Volume per atom, Young's modulus and density of crystals that contain titanium

This section treats 14 crystals that contain titanium. The table gives their volume per atom, Young's modulus and density, each computed with SevenNet-l3i5 in SevenNet 0.13.0.

| crystal | structure | volume per atom (Å³) | Young's modulus (GPa) | density (g/cm³) |
|---|---|---|---|---|
| TiW3Si5 | Cm | 14.1 | 190 | 9.7 |
| TiSnPb2O6 | Fm-3m | 13.3 | 176 | 8.4 |
| Ti2TaVC4 | C2/m | 10.2 | 420 | 7.6 |
| TiWO4 | Pc | 10.8 | 168 | 7.5 |
| TiNb2N3 | C2/m | 10.6 | 246 | 7.2 |
| Ti4TaAlGa4 | C2/m | 16.0 | 83 | 7.0 |
| ZrTi2Cr2N5 | R3m | 9.8 | 249 | 6.1 |
| Ti4Cr3N7 | C2/m | 9.4 | 226 | 5.6 |
| Ti2GaSi | Pmc2_1 | 15.9 | 173 | 5.1 |
| Ti3Si4Ge2 | C222 | 14.8 | 162 | 5.0 |
| NaLaTi2O6 | P4/mmm | 12.0 | 222 | 4.9 |
| TiCoRuSi6 | Imm2 | 14.6 | 150 | 4.8 |
| TiMnO4 | Cmmm | 10.3 | 232 | 4.5 |
| TiSiN2O | P2_1 | 14.4 | 114 | 2.8 |

On the whole, the volume per atom falls as the Young's modulus rises, although the trend admits exceptions. Compare TiW3Si5 with TiWO4. The Young's modulus of TiW3Si5 is higher (190 GPa against 168 GPa), while its volume per atom is larger (14.1 Å³ against 10.8 Å³). Ti2TaVC4 shows the highest Young's modulus in the table (420 GPa), while Ti4TaAlGa4 shows the lowest (83 GPa).